## Table of band gaps for crystals of four elements

Here we look at 11 crystals of four elements. The table shows their band gaps. We calculated these values with PBE0, using VASP. All structures had been relaxed in advance. That relaxation used LDA, a different method. The average atomic mass is given for reference. It follows from the formula of each crystal.

```
crystal,structure,band gap (eV),mean atomic mass (u)
ZrTiMn2O6,R3,3.3,34.5
LaYSi2O7,C2,7.4,36.0
VCd2AsO7,C2/m,5.1,42.1
HfTiMn2O6,R3,3.4,43.2
YScIn2N4,P2/m,3.8,52.4
BaCuSF,P4/nmm,3.4,63.0
BaCaHf2O6,Amm2,6.1,63.0
ZrTiPb2O6,Amm2,4.0,64.9
Cs2RbBiF6,Fm-3m,6.8,67.4
HfSn2Pb3O9,Cmmm,4.5,78.8
CsPbBr2Cl,P4/mmm,2.8,107.1
```

Let us start with the band gap. LaYSi2O7 has the largest band gap in the table, at 7.4 eV. CsPbBr2Cl has the smallest, at 2.8 eV. Sorting the crystals by band gap does not sort them by mean atomic mass. No clear link between the two appears here. The table contains 3 crystals that contain titanium. For these, the mean band gap comes to 3.6 eV. For all others it comes to 5.0 eV.